Calculated gap between filled and empty levels and substitution energy for point defects in crystals that contain fluorine

The gap between filled and empty levels and substitution energy shown here for 6 point defects in crystals that contain fluorine come from PBE calculations run in ABINIT.

```
crystal	crystal structure	defect	gap between filled and empty levels (eV)	substitution energy (eV)
K2PtF6	P-3m1	Rb-doped, cell of 54 atoms	2.4	0.0
SnF2	P4_12_12	Ge-doped, cell of 24 atoms	3.4	0.5
Na2CaOF2	P4/mmm	Ag-doped, cell of 24 atoms	2.2	2.1
LiAgF2	I-42d	Zn-doped, cell of 32 atoms	0.0	2.3
BaMgCl2F2	Cm	Se-doped, cell of 24 atoms	0.5	3.1
SrCaF4	P4/mmm	Bi-doped, cell of 24 atoms	0.8	7.0
```

The table shows a tendency for a higher substitution energy to go along with a smaller gap between filled and empty levels. Bi-doped SrCaF4 and Zn-doped LiAgF2 go against this tendency. The substitution energy of Bi-doped SrCaF4 is higher (7.0 eV against 2.3 eV), but its gap between filled and empty levels is larger (0.8 eV against 0.0 eV). Substitution energy ranges from 0.0 eV for Rb-doped K2PtF6 to 7.0 eV for Bi-doped SrCaF4.